Listed below are 12 crystals of space group P3m1 with their elastic constant C11, maximum zone-centre phonon frequency without LO shift, bulk modulus and shear modulus, as obtained from r2SCAN+D3(BJ) calculations in GPAW.

```
crystal     C11 (GPa)  max. phonon at Γ, no LO shift (cm⁻¹)  bulk modulus (GPa)  shear modulus (GPa)
Al3BAs2P2      164.44                                683.31               93.41                   53
AlGaInP3       152.14                                447.77               84.18                   46
Zn4TeS3        117.36                                345.85               71.37                   33
AlGaInSb3       92.77                                324.39               52.30                   28
Zn3HgSe2S2     101.61                                334.32               68.13                   26
Al4Se3S        104.60                                474.90               31.57                   19
Mg3HgSe2S2      80.69                                375.17               55.70                   17
In4Se3S         74.33                                269.38               28.87                   16
GaIn3Se4        76.29                                267.27               27.63                   16
GaIn3Te4        61.02                                246.62               22.52                   14
ZnHg2Te2S       59.94                                260.15               47.44                   12
LaInTe3         50.75                                189.56               27.16                   12
```

A higher elastic constant C11 mostly goes with a higher maximum zone-centre phonon frequency without LO shift in this set. Against the trend, Zn3HgSe2S2, although its elastic constant C11 (101.61 GPa) is higher than that of Mg3HgSe2S2 (80.69 GPa), has a maximum zone-centre phonon frequency without LO shift of 334.32 cm⁻¹, which is lower than the 375.17 cm⁻¹ of Mg3HgSe2S2. Among the 4 crystals that contain aluminium, the maximum zone-centre phonon frequency without LO shift averages 482.59 cm⁻¹. The other crystals average 286.04 cm⁻¹.